### Calculated maximum shift of a host atom and defect formation energy of oxygen interstitials

Using SevenNet at the SevenNet-l3i5 level, I obtained the maximum shift of a host atom and defect formation energy for 15 oxygen interstitials, as tabulated below.

```json
[
  {"crystal": "MgO", "crystal structure": "R-3m", "defect": "O interstitial, −2.4% biaxial strain in the (111) plane, cell of 33 atoms", "max. shift of a host atom (Å)": 0.7, "defect formation energy (eV)": 8.501},
  {"crystal": "Li6PBrO5", "crystal structure": "F-43m", "defect": "O interstitial, cell of 53 atoms", "max. shift of a host atom (Å)": 0.1, "defect formation energy (eV)": 2.969},
  {"crystal": "Ir", "crystal structure": "fcc", "defect": "O interstitial, cell of 28 atoms", "max. shift of a host atom (Å)": 0.3, "defect formation energy (eV)": 2.756},
  {"crystal": "SiGeSn2O8", "crystal structure": "Cmm2", "defect": "O interstitial, cell of 49 atoms", "max. shift of a host atom (Å)": 0.6, "defect formation energy (eV)": 2.500},
  {"crystal": "YTaO4", "crystal structure": "P2/c", "defect": "O interstitial, cell of 25 atoms", "max. shift of a host atom (Å)": 0.9, "defect formation energy (eV)": 1.889},
  {"crystal": "MgZn4CdO6", "crystal structure": "Cm", "defect": "O interstitial, cell of 25 atoms", "max. shift of a host atom (Å)": 0.9, "defect formation energy (eV)": 1.813},
  {"crystal": "InGaZnO4", "crystal structure": "Imma", "defect": "O interstitial, cell of 29 atoms", "max. shift of a host atom (Å)": 0.8, "defect formation energy (eV)": 1.685},
  {"crystal": "Cu", "crystal structure": "fcc", "defect": "O interstitial, cell of 28 atoms", "max. shift of a host atom (Å)": 0.2, "defect formation energy (eV)": 0.334},
  {"crystal": "SiC", "crystal structure": "P6_3mc", "defect": "O interstitial, cell of 49 atoms", "max. shift of a host atom (Å)": 0.5, "defect formation energy (eV)": 0.327},
  {"crystal": "Pb3Te2S", "crystal structure": "I4/mmm", "defect": "O interstitial, cell of 31 atoms", "max. shift of a host atom (Å)": 0.6, "defect formation energy (eV)": -0.385},
  {"crystal": "Si2GeSnC2", "crystal structure": "P3m1", "defect": "O interstitial, cell of 25 atoms", "max. shift of a host atom (Å)": 0.7, "defect formation energy (eV)": -1.720},
  {"crystal": "Si7Ge", "crystal structure": "P-4m2", "defect": "O interstitial, −3% biaxial strain in the (001) plane, cell of 33 atoms", "max. shift of a host atom (Å)": 0.4, "defect formation energy (eV)": -1.757},
  {"crystal": "MgTe", "crystal structure": "Imm2", "defect": "O interstitial, +0.5% biaxial strain in the (110) plane, cell of 33 atoms", "max. shift of a host atom (Å)": 0.8, "defect formation energy (eV)": -2.678},
  {"crystal": "Zr", "crystal structure": "fcc", "defect": "O interstitial, cell of 28 atoms", "max. shift of a host atom (Å)": 0.0, "defect formation energy (eV)": -3.219},
  {"crystal": "ScSe", "crystal structure": "NiAs type", "defect": "O interstitial, cell of 37 atoms", "max. shift of a host atom (Å)": 0.6, "defect formation energy (eV)": -3.372}
]
```

Of all entries, the O interstitial in MgO has the highest defect formation energy (8.501 eV) and the O interstitial in ScSe the lowest (-3.372 eV). Sorting the crystals by maximum shift of a host atom reveals no clear pattern in the defect formation energy. Among the crystals, 6 contain oxygen. Their mean defect formation energy is 3.226 eV, compared with -1.079 eV for the others.

Defect energies are given for neutral defects, with atoms exchanged with the pure elements.